This table gives calculated minimum optical phonon frequency, mean nearest-neighbour distance and maximum zone-centre phonon frequency without LO shift for 8 crystals that contain copper. The calculations used PBE and were run in VASP.

```json
[
  {"crystal": "FeCu2H6", "structure": "Fm-3m", "min. optical phonon at Γ (cm⁻¹)": -577.8, "mean nearest-neighbour distance (Å)": 1.699, "max. phonon at Γ, no LO shift (cm⁻¹)": 1888},
  {"crystal": "ScAlCu2O4", "structure": "P2/m", "min. optical phonon at Γ (cm⁻¹)": 62.8, "mean nearest-neighbour distance (Å)": 1.897, "max. phonon at Γ, no LO shift (cm⁻¹)": 693},
  {"crystal": "ScInCu2O4", "structure": "P-3m1", "min. optical phonon at Γ (cm⁻¹)": 43.7, "mean nearest-neighbour distance (Å)": 1.927, "max. phonon at Γ, no LO shift (cm⁻¹)": 699},
  {"crystal": "Cu3Si", "structure": "Cu3Au type", "min. optical phonon at Γ (cm⁻¹)": 134.8, "mean nearest-neighbour distance (Å)": 2.577, "max. phonon at Γ, no LO shift (cm⁻¹)": 261},
  {"crystal": "Cu5Br4Cl", "structure": "I4/mmm", "min. optical phonon at Γ (cm⁻¹)": -75.1, "mean nearest-neighbour distance (Å)": 2.583, "max. phonon at Γ, no LO shift (cm⁻¹)": 176},
  {"crystal": "Cu2Pt", "structure": "CdI2 type", "min. optical phonon at Γ (cm⁻¹)": 79.1, "mean nearest-neighbour distance (Å)": 2.587, "max. phonon at Γ, no LO shift (cm⁻¹)": 235},
  {"crystal": "CuAg2Sn", "structure": "Pmmn", "min. optical phonon at Γ (cm⁻¹)": 49.7, "mean nearest-neighbour distance (Å)": 2.892, "max. phonon at Γ, no LO shift (cm⁻¹)": 158},
  {"crystal": "Cs2InCuBr6", "structure": "Fm-3m", "min. optical phonon at Γ (cm⁻¹)": -58.8, "mean nearest-neighbour distance (Å)": 2.938, "max. phonon at Γ, no LO shift (cm⁻¹)": 144}
]
```

A higher maximum zone-centre phonon frequency without LO shift tends to go with a smaller mean nearest-neighbour distance, although the relation is not strict. The tendency does not hold for ScInCu2O4 and ScAlCu2O4: ScInCu2O4 has the higher maximum zone-centre phonon frequency without LO shift of the two, 699 cm⁻¹ against 693 cm⁻¹, but its mean nearest-neighbour distance, 1.927 Å, is larger than that of ScAlCu2O4, 1.897 Å. In the table of phonon frequencies, a negative value denotes an imaginary frequency, which indicates that the structure is not stable in this form. It remains open, from calculations like these, whether each crystal can be made. Some of them exist only on paper.